Ran 13 crystals of three elements in SevenNet with SevenNet-l3i5. The table lists the resulting longitudinal speed of sound, volume per atom and bulk modulus.

| crystal | longitudinal speed of sound (km/s) | volume per atom (Å³) | bulk modulus (GPa) |
|---|---|---|---|
| MgAl2O4 (spinel) | 9.44 | 9.7 | 182.26 |
| TiMoN2 (P-3m1) | 7.35 | 10.1 | 268.10 |
| Fe2Si3Ge (I4mm) | 6.18 | 13.0 | 147.41 |
| Ti2PBr (P-6m2) | 5.87 | 16.6 | 73.77 |
| Al2NiRu (P4/mmm) | 5.79 | 13.1 | 172.96 |
| LuTaO4 (Cmmm) | 5.73 | 13.0 | 185.28 |
| Fe3NiO4 (Pm-3m) | 5.71 | 10.4 | 138.18 |
| Ru2SiP (Pmc2_1) | 5.08 | 13.7 | 120.86 |
| YInP2 (P4/mmm) | 4.86 | 22.2 | 78.90 |
| Co3Cu3Sn2 (Amm2) | 4.33 | 13.6 | 132.54 |
| Ta2IrW (Heusler) | 4.20 | 16.6 | 269.72 |
| LiMg2Au (R-3m) | 3.19 | 18.7 | 42.68 |
| InSbF6 (R-3) | 2.28 | 17.3 | 14.30 |

Largest value of volume per atom is for YInP2 (22.2 Å³). Smallest is for MgAl2O4 (9.7 Å³). Longitudinal speed of sound and volume per atom tend to move in opposite directions here. There are exceptions. Ti2PBr is an exception with respect to Fe3NiO4. Its longitudinal speed of sound is higher (5.87 km/s against 5.71 km/s), but its volume per atom is larger (16.6 Å³ against 10.4 Å³). Mean volume per atom for the 3 crystals that contain oxygen: 11.0 Å³. For the rest: 15.5 Å³.